**Calculated values of change in volume per atom and distance to the site's neighbours across point defects in crystals that contain zinc**

The table below lists the change in volume per atom and distance to the site's neighbours of 12 point defects in crystals that contain zinc, calculated with MACE-MPA-0 in MACE 0.3.16.

```
crystal,crystal structure,defect,change in volume (%),mean distance to neighbours (Å)
ZnSiN2,Pna2_1,25% Ga,2.966,1.935
Mg2ZnO3,P-6m2,25% Cu,-0.093,2.083
MgZnGe2O6,R3,"B-doped, cell of 40 atoms",-0.236,2.170
ZnAl2O4,Cmcm,"In-doped, cell of 42 atoms",1.353,2.220
Mg3ZnF8,Pmmm,"Ag-doped, cell of 36 atoms",3.142,2.232
ZnGeN2,Pna2_1,"Si-doped, cell of 32 atoms",3.949,2.237
Zn5CdS6,R3m,5% Al,-0.492,2.304
ZnS,R3m,"Ga-doped, cell of 40 atoms",-0.289,2.333
ZnBe3Te4,R3m,"Al-doped, cell of 32 atoms",1.069,2.636
Zn2Cd5S7,R3m,14.3% As,1.464,2.676
ZnTe,wurtzite,"Nb-doped, cell of 36 atoms",0.437,2.738
TiZn3,Cu3Au type,12.5% Zr,1.585,2.845
```

Si-doped ZnGeN2 tops the table for change in volume per atom with 3.949 %, while Zn5CdS6 with 5% Al comes last with −0.492 %. In this table, the distance to the site's neighbours and the change in volume per atom show no clear relationship.

The mean change in volume per atom is 0.228 % among the 3 crystals that contain sulfur and 1.575 % among the rest. For In-doped ZnAl2O4, the distance to the site's neighbours is 2.220 Å and the change in volume per atom 1.353 %. For Ag-doped Mg3ZnF8, the figures are 2.232 Å and 3.142 %, so a similar distance to the site's neighbours comes with a clearly different change in volume per atom.